### Calculated maximum atomic spin moments for crystals of space group P-3m1

This page collects the maximum atomic spin moments of 9 crystals of space group P-3m1, as calculated with WC in FLEUR MaX-R8.1. Before these calculations, all structures had been relaxed using PBE. The mean atomic mass is not a calculated result. It follows directly from the chemical formula.

| crystal | max. spin moment of an atom (μB) | mean atomic mass (u) |
|---|---|---|
| Cr2CN | 0.894 | 32.50 |
| FeNi3Si2 | 0.903 | 48.02 |
| EuAl2Si2 | 6.670 | 52.42 |
| FeCo5 | 2.421 | 58.42 |
| Co5Cu | 1.696 | 59.70 |
| ScCrAu2O4 | 2.704 | 69.36 |
| Gd2O3 | 6.889 | 72.50 |
| EuMg2Sb2 | 6.821 | 88.82 |
| Fe3Ni2Ir4Si3 | 2.771 | 94.84 |

- There is a general tendency here: where the mean atomic mass is higher, the maximum atomic spin moment is usually larger as well.
- Comparing Co5Cu and EuAl2Si2 shows an exception. The mean atomic mass is higher for Co5Cu (59.70 u) than for EuAl2Si2 (52.42 u). The maximum atomic spin moment, however, is smaller for Co5Cu (1.696 μB) than for EuAl2Si2 (6.670 μB).
- Another counter-example: although Fe3Ni2Ir4Si3 has a higher mean atomic mass than Gd2O3 (94.84 u and 72.50 u respectively), its maximum atomic spin moment is smaller, at 2.771 μB compared with 6.889 μB.
- The 3 crystals that contain iron have a mean maximum atomic spin moment of 2.032 μB, compared with 4.279 μB for the rest.
- The maximum atomic spin moment ranges from 0.894 μB for Cr2CN up to 6.889 μB for Gd2O3.